### Crystals of three elements: mean nearest-neighbour distances

For 18 crystals of three elements, the table gives the mean nearest-neighbour distances as calculated with SevenNet-0 in SevenNet. The mean atomic mass follows from the formula alone and is not a result of the calculations.

```
crystal             mean nearest-neighbour distance (Å)  mean atomic mass (u)
Si3GeO8 (P2/m)                                     1.80                  23.7
NiCO3 (R-3c)                                       1.46                  23.7
Ge3SnO8 (Cmmm)                                     1.93                  38.7
Fe3TeO6 (R3)                                       2.04                  39.1
CaMnSi (P4/nmm)                                    2.62                  41.0
AlGa2P3 (P3m1)                                     2.38                  43.2
Al3SbP2 (P3m1)                                     2.41                  44.1
TbVO4 (I4_1/amd)                                   1.84                  45.6
TaGaO4 (Pmc2_1)                                    1.95                  52.4
Cu2AsBr (P3m1)                                     2.33                  70.5
AlCu2Ag2 (I4mm)                                    2.62                  74.0
WPbO4 (I4_1/a)                                     1.97                  75.8
Zn3HgSe4 (P3m1)                                    2.51                  89.1
LiCuAu (Imma)                                      2.68                  89.2
SnPb4S5 (I4/mmm)                                   2.94                 110.8
LiPt2Sn (P6_3/mmc)                                 2.70                 129.0
Cd3HgTe4 (Pm)                                      2.87                 131.0
AgAu2Sn (F-43m)                                    2.95                 155.1
```

Of all crystals listed, AgAu2Sn shows the largest mean nearest-neighbour distance, at 2.95 Å, while NiCO3 shows the smallest, at 1.46 Å. The mean atomic mass and the mean nearest-neighbour distance follow a common tendency, with a higher mean atomic mass generally going with a larger mean nearest-neighbour distance. Compared with CaMnSi, WPbO4 has a higher mean atomic mass (75.8 u against 41.0 u) but a smaller mean nearest-neighbour distance (1.97 Å against 2.62 Å), contrary to the trend. The comparison of TbVO4 with Fe3TeO6 yields another exception. Here TbVO4 shows the higher mean atomic mass, 45.6 u against 39.1 u, and nonetheless its mean nearest-neighbour distance is smaller, 1.84 Å against 2.04 Å.